Films with (001) faces: work function and density of states near the Fermi level

The table below lists work function and density of states near the Fermi level for 9 films with (001) faces. All values were calculated with PBEsol in CP2K. The structures were not relaxed with the method used here. That step was done with r2SCAN.

| crystal | crystal structure | film | work function (eV) | DOS within 0.2 eV of the Fermi level (states/eV per atom) |
|---|---|---|---|---|
| Mg4Ni3(001) | C2/m | 5.3 Å | 4.2 | 0.834 |
| CoPtSi2(001) | P2_1 | 14.1 Å | 5.1 | 0.336 |
| Ba2IrO4(001) | I4/mmm | 6.6 Å | 2.1 | 0.539 |
| LiCoAs(001) | P4/nmm | 18.2 Å | 3.0 | 0.795 |
| Cd(001) | I4/mmm | 13.0 Å | 3.9 | 0.389 |
| Sr2VO4(001) | I4/mmm | 12.6 Å | 1.8 | 0.364 |
| Ba2PdO3(001) | Immm | 19.8 Å | 2.3 | 0.158 |
| NiRuSiGe(001) | P2_1 | 9.3 Å | 4.7 | 0.455 |
| Pd(001) | Fd-3m | 4.8 Å | 5.0 | 1.915 |

The density of states near the Fermi level ranges from 0.158 states/eV per atom for Ba2PdO3(001) to 1.915 states/eV per atom for Pd(001). Density of states near the Fermi level and work function don't seem to be related here in any clear way.